## Formation energy and minimum optical phonon frequency of crystals that contain selenium

Values of formation energy and minimum optical phonon frequency for 17 crystals that contain selenium follow. They were calculated with PET-OMat-S+D3(BJ) in UPET 0.3.1.

```
crystal             formation energy (eV/atom)  min. optical phonon at Γ (cm⁻¹)
Hg5TeSe4 (I-4m2)                       -0.1354                            14.58
Sb4Te5Se (P2/m)                        -0.1597                            44.48
Hg2SeS (P3m1)                          -0.1666                            16.19
Sn5Se7S3 (Cm)                          -0.4228                            35.70
Mo4Te3Se5 (P3m1)                       -0.5108                            17.99
Ga8Te2Se3S3 (P3m1)                     -0.5143                            13.62
In2SeS (P6_3mc)                        -0.5401                            18.81
MgZn3Hg2Se6 (P31m)                     -0.5554                            29.68
TiSn2Se3S3 (P3m1)                      -0.6873                            22.34
Al8Se5S3 (Pm)                          -0.7441                            22.70
W5Se4S6 (Cm)                           -0.7916                            57.95
HfSnSe3S (P3m1)                        -0.8944                            26.76
HfPtSe2S2 (Pm)                         -0.8969                            64.35
YCuSe2 (P2_1/c)                        -1.2520                            62.27
ZrHfSe4 (C2/m)                         -1.3440                            63.07
Zr2SeS3 (P3m1)                         -1.5886                            33.70
Ca6SeS5 (P-62m)                        -2.2046                           123.86
```

As the formation energy rises, the minimum optical phonon frequency mostly falls. Sb4Te5Se is an exception: its formation energy is higher than that of TiSn2Se3S3 (-0.1597 eV/atom against -0.6873 eV/atom), yet its minimum optical phonon frequency is higher (44.48 cm⁻¹ against 22.34 cm⁻¹).

Another exception: Sn5Se7S3 exceeds Al8Se5S3 in formation energy (-0.4228 eV/atom against -0.7441 eV/atom), while its minimum optical phonon frequency of 35.70 cm⁻¹ is higher than the 22.70 cm⁻¹ of Al8Se5S3. At 123.86 cm⁻¹, the minimum optical phonon frequency of Ca6SeS5 is the highest minimum optical phonon frequency in the table. At 13.62 cm⁻¹, that of Ga8Te2Se3S3 is the lowest minimum optical phonon frequency.